We calculated the band gaps of 9 crystals of space group R32 with PBEsol+D3 in GPAW, and the table collects the results. A relaxation with r2SCAN preceded these calculations and fixed the structures. The mean atomic mass was obtained from the chemical formula rather than from the calculations.

| crystal | band gap (eV) | mean atomic mass (u) |
|---|---|---|
| RbZn2BCl2O3 | 3.8 | 38 |
| Au5Sn | 0.0 | 184 |
| AlGaO3 | 4.1 | 29 |
| ZnSnO3 | 1.2 | 46 |
| RbZn2BBr2O3 | 3.7 | 48 |
| GaInO3 | 1.6 | 47 |
| RbZn2BH2O3 | 4.1 | 31 |
| RbZn2BO3F2 | 3.5 | 35 |
| CdSnO3 | 0.5 | 56 |

Of the crystals listed, 3 contain tin. Their mean band gap is 0.6 eV, compared with 3.5 eV for the others. Crystals with a larger band gap mostly have a lower mean atomic mass. For RbZn2BBr2O3 and ZnSnO3, the band gap is 3.7 eV and 1.2 eV, and the mean atomic mass is 48 u and 46 u. Here the crystal with the larger band gap has the higher mean atomic mass, against the tendency.

Calculations with PBEsol+D3 tend to give band gaps below experiment.